The table lists the formation energy, volume per atom, elastic constant C12 and transverse speed of sound of 10 crystals that contain hafnium, calculated with LDA in GPAW.

| crystal | structure | formation energy (eV/atom) | volume per atom (Å³) | C12 (GPa) | transverse speed of sound (km/s) |
|---|---|---|---|---|---|
| HfTiN2 | P4/mmm | -2.1079 | 10.26 | 255 | 4.3 |
| HfTaC2 | P4/mmm | -0.8721 | 11.30 | 215 | 4.0 |
| HfNi2 | cubic Laves | -0.5249 | 12.88 | 160 | 2.8 |
| HfAlNi2 | Heusler | -0.6687 | 13.25 | 156 | 2.2 |
| HfPtSi | half-Heusler | -1.0388 | 18.01 | 147 | 2.4 |
| HfRhAs | half-Heusler | -0.9852 | 17.78 | 147 | 2.4 |
| HfPdSi | half-Heusler | -0.8012 | 17.66 | 138 | 2.6 |
| HfAlCu2 | Heusler | -0.3659 | 14.04 | 136 | 2.4 |
| HfPdPb | half-Heusler | -0.5365 | 20.88 | 106 | 2.1 |
| HfSnO3 | cubic perovskite | -2.6838 | 13.51 | 95 | 3.3 |

As a rule, the elastic constant C12 is lower where the volume per atom is larger. The tendency fails for HfPtSi compared with HfSnO3: volume per atom 18.01 Å³ against 13.51 Å³, yet elastic constant C12 147 GPa against 95 GPa, so its elastic constant C12 is higher despite its larger volume per atom. Of these crystals, HfTiN2 has the highest elastic constant C12, at 255 GPa, and HfSnO3 the lowest elastic constant C12, at 95 GPa.